A table of bulk modulus and Debye temperature for crystals of space group F-43m

Every value in the table below is a calculated one: UPET was used with PET-OMAD-S to obtain the bulk modulus and Debye temperature of 18 crystals of space group F-43m.

```
crystal     bulk modulus (GPa)  elastic Debye temperature (K)
Na2CdPb                     26                          150.4
Cd8Te6SeS                   43                          156.6
GaInSb2                     43                          209.3
Li2AlAg                     53                          342.8
Y4MgZnSe8                   56                          224.2
In2AsP                      59                          258.6
Li2InRh                     79                          270.3
Li2AlPt                     87                          319.0
LiMgPtSn                    91                          277.6
ScZnAlPd                   112                          315.5
Be5Co                      145                          931.3
BaSrNbAlO6                 169                          592.2
AlAgPtRu                   199                          287.7
NbVMo2                     208                          342.4
VAlRe2                     257                          315.6
ZrSi4GeN8                  262                          773.9
TiSi5N8                    273                          986.2
TaRuW2                     274                          333.7
```

TiSi5N8 stands out with the highest Debye temperature in the table (986.2 K), while the lowest Debye temperature belongs to Na2CdPb (150.4 K). If you sort the table by bulk modulus, you will find that a higher bulk modulus generally means a higher Debye temperature.

Look at AlAgPtRu and Li2AlAg to see that the rule is not strict: AlAgPtRu has a higher bulk modulus (199 GPa against 53 GPa), but a lower Debye temperature (287.7 K against 342.8 K). Although the bulk modulus is almost equal for TiSi5N8 (273 GPa) and TaRuW2 (274 GPa), their Debye temperature differs clearly, 986.2 K against 333.7 K.